I ran PBE calculations in VASP for 8 crystals of space group P-6m2, and the table below gives the volume per atom and formation energy that came out of them.

```
crystal        volume per atom (Å³)  formation energy (eV/atom)
BaMn2CdO6                     13.09                       −1.71
TaW2MoP4                      14.91                       −0.61
YAlNi4                        14.30                       −0.47
Tm2Mn12InSn11                 17.74                       −0.10
Al2Ni7Si2                     11.94                       −0.48
Sc6BiSb                       23.14                       −0.41
PdIr                          14.93                        0.08
LuYSc2O6                      13.49                       −3.57
```

No crystal in the table has a volume per atom above that of Sc6BiSb, which is 23.14 Å³, or below that of Al2Ni7Si2, which is 11.94 Å³. The volume per atom follows the formation energy fairly well, in the sense that crystals whose formation energy is higher mostly have a larger volume per atom too.

Not every pair fits, though. Al2Ni7Si2 has a formation energy of −0.48 eV/atom and LuYSc2O6 one of −3.57 eV/atom, so Al2Ni7Si2 is the one with the higher formation energy, and still its volume per atom of 11.94 Å³ is smaller than the 13.49 Å³ of LuYSc2O6. PdIr is likewise out of line when set next to Sc6BiSb. It has the higher formation energy of the two (0.08 eV/atom, against −0.41 eV/atom for Sc6BiSb), while its volume per atom of 14.93 Å³ is smaller than the 23.14 Å³ found for Sc6BiSb.